**Crystals of three elements: band gap and static permittivity**

Using the unnamed code at the PBEsol+D3(BJ)-ATM level, we obtained the band gap and static permittivity of 6 crystals of three elements, as listed below.

| crystal | structure | band gap (eV) | static relative permittivity |
|---|---|---|---|
| Al3AsP2 | P3m1 | 1.179 | 11 |
| GaAl3N4 | P-43m | 3.327 | 9 |
| LiHO | P4/nmm | 4.275 | 8 |
| Ga3AlN4 | P-43m | 2.389 | 10 |
| GaAlN2 | P-4m2 | 2.882 | 9 |
| GeSiC2 | P-6m2 | 1.205 | 21 |

GeSiC2 shows the highest static permittivity in the set, 21, and LiHO the lowest, 8. Across the table, static permittivity and band gap broadly move in opposite directions. For GeSiC2 and Al3AsP2, the trend does not hold: the static permittivity is 21 for GeSiC2 and 11 for Al3AsP2, whereas the band gap is 1.205 eV and 1.179 eV, respectively, so the band gap of GeSiC2 is larger. Calculations with PBEsol+D3(BJ)-ATM usually underestimate band gaps relative to measurement.